This memo covers 12 crystals that contain rhodium. For each, volume per atom, Poisson's ratio and Young's modulus were calculated with PET-OMat-S, using UPET 0.3.1.

| crystal | structure | volume per atom (Å³) | Poisson's ratio | Young's modulus (GPa) |
|---|---|---|---|---|
| TaCoRhIr | Pmmm | 14.0 | 0.2494 | 402 |
| Co9Rh2Ir | P-62m | 11.9 | 0.2633 | 268 |
| Al6NiRh2Ru3 | Cmmm | 13.3 | 0.2682 | 256 |
| Co2RhW | P4/mmm | 12.6 | 0.2734 | 345 |
| RhW | Pmma | 14.9 | 0.2901 | 345 |
| TiAlCoRh | Pmmm | 13.5 | 0.3332 | 173 |
| CuRh | WC type | 13.2 | 0.3333 | 185 |
| Ni3Ag4Rh | R3m | 14.7 | 0.3436 | 127 |
| AlAgRhRu | F-43m | 14.8 | 0.3705 | 136 |
| NiCuRh4S8 | F-43m | 16.8 | 0.3801 | 81 |
| Al6Co2NiPtRh2 | Imm2 | 12.9 | 0.3810 | 124 |
| NiPt2Rh | P3m1 | 14.3 | 0.3906 | 146 |

The Poisson's ratio ranges from 0.2494 for TaCoRhIr to 0.3906 for NiPt2Rh. The trend is negative. Crystals whose Young's modulus is higher usually show a lower Poisson's ratio. Compare RhW and Al6NiRh2Ru3. Young's modulus: 345 GPa and 256 GPa. Poisson's ratio: 0.2901 and 0.2682. So RhW has the higher Young's modulus but the higher Poisson's ratio. Compare also NiPt2Rh with Ni3Ag4Rh. The Young's modulus is higher for NiPt2Rh (146 GPa) than for Ni3Ag4Rh (127 GPa). The Poisson's ratio does not follow. It is higher for NiPt2Rh (0.3906) than for Ni3Ag4Rh (0.3436). Grouped by whether they contain nickel: mean Poisson's ratio is 0.3527 for the 5 that do and 0.3019 for those that do not. The calculations say nothing about whether all these crystals can be made. Some exist only on paper.